## The outward shift of the neighbours and defect formation energy of point defects in crystals that contain gallium

Using PBEsol in VASP 6.6.1, we calculated the outward shift of the neighbours and defect formation energy of 10 point defects in crystals that contain gallium, and the results are collected in the table below.

```
crystal,crystal structure,defect,mean outward shift of neighbours (Å),defect formation energy (eV)
GaBP2,P3m1,"P-on-Ga antisite, cell of 36 atoms",0.03,1.5
GaAl3As4,R3m,"Ga-on-Al antisite (site 1 of 3), −2% biaxial strain in the (0001) plane, cell of 32 atoms",0.00,0.2
Al6GaP7,R3m,"Al-on-P antisite (site 7 of 7), cell of 42 atoms",0.16,4.3
Ga3AsP2,I-4m2,"P vacancy, cell of 29 atoms",-0.23,3.5
Ga2InN3,P3m1,"N vacancy (site 2 of 6), cell of 35 atoms",0.00,3.5
Sr3GaP3,Cmce,"Sr vacancy (7-fold site), cell of 27 atoms",-0.09,4.5
AlGa2N3,Cmc2_1,"Al-on-Ga antisite (site 2 of 2), cell of 24 atoms",-0.04,-1.8
GaCuO2,P6_3/mmc,"Ga-on-Cu antisite, cell of 32 atoms",0.09,0.2
ScAlGa2O6,Cm,"Sc-on-Ga antisite (site 2 of 2), cell of 30 atoms",0.06,-3.9
AlGaPN,P3m1,"Ga-on-N antisite, cell of 36 atoms",0.28,2.9
```

For outward shift of the neighbours, the Ga-on-N antisite in AlGaPN sits at the upper end of the table with 0.28 Å and the P vacancy in Ga3AsP2 at the lower end with −0.23 Å. Plotting the outward shift of the neighbours against the defect formation energy for these crystals would give a scatter with no clear trend. The defects are taken to be neutral, and the energies count atoms as exchanged with the elements in their pure form.